Computed band gap, surface energy and ionisation energy across films with (110) faces

For 8 films with (110) faces, band gap, surface energy and ionisation energy were computed with SIESTA at the PBEsol+D3 level and are collected below.

| crystal | crystal structure | film | band gap (eV) | surface energy (J/m²) | ionisation energy (eV) |
|---|---|---|---|---|---|
| AlAs(110) | zinc blende | 16.2 Å | 0.9 | 1.007 | 5.26 |
| ZnO(110) | zinc blende | 8.1 Å | 1.5 | 1.602 | 5.82 |
| GaCuSe2(110) | I-42d | 4.0 Å | 2.0 | 0.630 | 5.50 |
| ZnS(110) | zinc blende | 9.6 Å | 2.7 | 0.842 | 6.14 |
| Sn2IF3(110) | Cmcm | 8.1 Å | 2.8 | 0.333 | 5.52 |
| RbI(110) | CsCl type | 12.3 Å | 3.3 | 0.275 | 4.76 |
| ZnF2(110) | rutile | 6.8 Å | 3.7 | 0.776 | 8.36 |
| RbCl(110) | CsCl type | 16.5 Å | 4.7 | 0.396 | 5.12 |

Where the surface energy is higher, the band gap is usually smaller. For ZnF2(110) and Sn2IF3(110), the trend is reversed: 0.776 J/m² against 0.333 J/m² in surface energy, but 3.7 eV against 2.8 eV in band gap, so the band gap of ZnF2(110) is larger. We find the lowest surface energy for RbI(110), 0.275 J/m², and the highest for ZnO(110), 1.602 J/m².